For 9 crystals of three elements, the table gives the band gaps. These are calculated values, obtained with GLLB-SC in GPAW. The crystal structures used here had been relaxed beforehand with PBEsol. The mean atomic mass is fixed by the composition, so it is given here without any calculation.

```
crystal,structure,band gap (eV),mean atomic mass (u)
ZnCdSe2,P-4m2,1.744,83.9
HfSO,P2_13,4.731,75.5
TaNO,C2/m,4.050,70.3
BaPbF4,P4/mmm,7.112,70.1
CsCdF3,cubic perovskite,6.390,60.5
Zn2CdO3,Cm,1.519,48.5
K4ZnP2,R-3m,3.265,40.5
K4BeP2,R-3m,3.625,32.5
Ti2GeO6,C222,6.306,29.4
```

Of all the crystals in the table, BaPbF4 has the largest band gap, 7.112 eV, and Zn2CdO3 the smallest, 1.519 eV. In this table, the band gap and the mean atomic mass show no clear relation to each other. The band gap hardly differs between CsCdF3 (6.390 eV) and Ti2GeO6 (6.306 eV). Their mean atomic masses, however, are quite different, 60.5 u against 29.4 u.